## Calculated density, maximum zone-centre phonon frequency without LO shift and Young's modulus of crystals that contain tin

Using SevenNet 0.13.0 and SevenNet-0, we calculated the density, maximum zone-centre phonon frequency without LO shift and Young's modulus for 15 crystals that contain tin, and the table shows the results.

```
crystal     structure  density (g/cm³)  max. phonon at Γ, no LO shift (cm⁻¹)  Young's modulus (GPa)
Ge3SnPb3C          Cm             6.96                                 453.6                     20
Hg2SnF6         P-31m             6.64                                 293.1                     24
CoAuSn8          C222             8.14                                 160.9                     27
TiSnF6          Fm-3m             2.92                                 534.0                     30
CuAg2Sn        Pmn2_1             9.29                                 159.7                     34
ZrSn3TeS7         R3m             4.39                                 297.2                     36
NiRuSn8         I-4c2             7.91                                 158.4                     36
SiGeSn2          P3m1             4.88                                 306.8                     41
SnPb2Te2Se       Imm2             7.21                                 115.5                     44
GeSn2N4            Pm             5.52                                 762.9                     98
ZnCdSnO4         Imma             6.38                                 564.1                    118
Si5Ge2SnC4       P3m1             4.36                                 844.9                    128
Sr2SnPbO6        P4mm             6.62                                 656.1                    136
GeSnO4           Cmmm             6.34                                 756.7                    251
SiGeSn2O8        C2/m             6.04                                 788.5                    277
```

Look down the table and a trend appears: crystals whose density is higher usually have a maximum zone-centre phonon frequency without LO shift that is lower. Sr2SnPbO6 and ZrSn3TeS7 go against this trend. Sr2SnPbO6 has the higher density (6.62 g/cm³ against 4.39 g/cm³), yet its maximum zone-centre phonon frequency without LO shift is higher, at 656.1 cm⁻¹ against 297.2 cm⁻¹.